### Crystals of space group P-62m: densities of states near the Fermi level

These 12 crystals of space group P-62m are listed with their densities of states near the Fermi level, which we calculated with LDA in GPAW. The atoms sit where a prior r2SCAN relaxation put them. The mean atomic mass column comes from the formula alone, not from the calculations.

<table>
<tr><th>crystal</th><th>mean atomic mass (u)</th><th>DOS within 0.2 eV of the Fermi level (states/eV per atom)</th></tr>
<tr><td>Sn</td><td>118.71</td><td>0.588</td></tr>
<tr><td>TaAs</td><td>127.94</td><td>0.380</td></tr>
<tr><td>NbPdSi</td><td>75.80</td><td>0.850</td></tr>
<tr><td>TaN</td><td>97.48</td><td>0.101</td></tr>
<tr><td>Hf3Ga2Cu4</td><td>103.23</td><td>0.493</td></tr>
<tr><td>Hf5Ta</td><td>178.90</td><td>1.218</td></tr>
<tr><td>ScHf5</td><td>156.23</td><td>0.703</td></tr>
<tr><td>Hf3Cu4Ge2</td><td>103.88</td><td>0.327</td></tr>
<tr><td>Zr6FeTe2</td><td>95.38</td><td>0.903</td></tr>
<tr><td>TaC</td><td>96.48</td><td>0.663</td></tr>
<tr><td>TiPdSi</td><td>60.79</td><td>0.578</td></tr>
<tr><td>LiHf5</td><td>149.90</td><td>1.154</td></tr>
</table>

In this table, density of states near the Fermi level and mean atomic mass show no clear relation. With density of states near the Fermi level values of 0.588 states/eV per atom and 0.578 states/eV per atom, Sn and TiPdSi are close. Their mean atomic masses, 118.71 u and 60.79 u, are far apart. Hf5Ta has the highest density of states near the Fermi level in the table, 1.218 states/eV per atom, while TaN has the lowest, 0.101 states/eV per atom.